# Table of minimum direct gap and ionisation energy for films with (10-10) faces

For 6 films with (10-10) faces, the table gives the minimum direct gap and ionisation energy as calculated with HSE06@PBE in GPAW. All structures used here had previously been relaxed with r2SCAN.

| crystal | crystal structure | film | minimum direct gap (eV) | ionisation energy (eV) |
|---|---|---|---|---|
| MgS(10-10) | wurtzite | 13.9 Å | 4.3 | 7.076 |
| CsCdBr3(10-10) | P6_3/mmc | 13.2 Å | 4.2 | 6.534 |
| YAuO2(10-10) | P6_3/mmc | 12.2 Å | 3.4 | 5.978 |
| Mg2SnS3(10-10) | P-3m1 | 6.6 Å | 3.1 | 6.240 |
| Cd3TeSe2(10-10) | P6_3mc | 3.8 Å | 2.2 | 5.828 |
| Mg3Se2S(10-10) | P-3m1 | 13.1 Å | 1.8 | 5.087 |

Crystals with a larger minimum direct gap tend to have a higher ionisation energy as well. An exception is YAuO2(10-10): its minimum direct gap is larger than that of Mg2SnS3(10-10) (3.4 eV against 3.1 eV), yet its ionisation energy is lower (5.978 eV against 6.240 eV). No crystal in the table exceeds the ionisation energy of MgS(10-10) (7.076 eV), and none falls below that of Mg3Se2S(10-10) (5.087 eV).